## Outward shift of the neighbours and maximum shift of a host atom for a set of point defects in crystals that contain tin

The following table contains calculated values of the outward shift of the neighbours and maximum shift of a host atom for 14 point defects in crystals that contain tin. The calculations were carried out in VASP with r2SCAN.

```
crystal,crystal structure,defect,mean outward shift of neighbours (Å),max. shift of a host atom (Å)
Si2GeSn,P3m1,"Si-on-Sn antisite, cell of 36 atoms",-0.173,0.2
SrInSn,P6_3/mmc,"Sr vacancy (next to 6 Sn), cell of 35 atoms",-0.034,0.1
CdCu2SnTe4,I-42m,"Cu vacancy, cell of 31 atoms",-0.086,0.1
Si4Ge2SnC3,P3m1,"Si-on-Ge antisite (3-fold site), cell of 30 atoms",-0.025,0.0
SiGeSn2O8,C2,"Si-on-Sn antisite, cell of 24 atoms",-0.320,0.4
CdSnPbTe3,P3m1,"Te vacancy (next to 3 Pb and 3 Sn), cell of 23 atoms",-0.136,0.4
Ag12Sn3Sb,Pmm2,"Sn-on-Ag antisite (site 5 of 8), cell of 32 atoms",0.066,0.1
Si3SnO8,C2,"O vacancy (site 1 of 4), cell of 23 atoms",-0.317,0.8
Ge5Sn,Cm,"Sn-on-Ge antisite (site 10 of 10), cell of 36 atoms",0.131,0.1
Al3Sn,I4/mmm,"Sn vacancy, cell of 31 atoms",-0.208,1.2
HfSnTe4,Imma,"Hf vacancy, cell of 23 atoms",-0.117,1.7
Zr3Sn3N8,R-3m,"N vacancy (next to 3 Sn and 1 Zr), cell of 27 atoms",-0.030,0.1
Si2Sn3,Cm,"Sn vacancy (site 1 of 6), cell of 29 atoms",-0.693,2.7
Si5Ge4Sn3,P3m1,"Si vacancy (site 2 of 5), cell of 35 atoms",-0.480,2.1
```

The smallest maximum shift of a host atom is obtained for the Si-on-Ge antisite in Si4Ge2SnC3, with 0.0 Å, and the largest for the Sn vacancy in Si2Sn3, with 2.7 Å. A larger outward shift of the neighbours tends to go with a smaller maximum shift of a host atom in this table. An exception is found in the Hf vacancy in HfSnTe4 and the Si-on-Sn antisite in SiGeSn2O8: the Hf vacancy in HfSnTe4 has the larger outward shift of the neighbours of the two (-0.117 Å against -0.320 Å), yet its maximum shift of a host atom is larger than that of the Si-on-Sn antisite in SiGeSn2O8 (1.7 Å against 0.4 Å).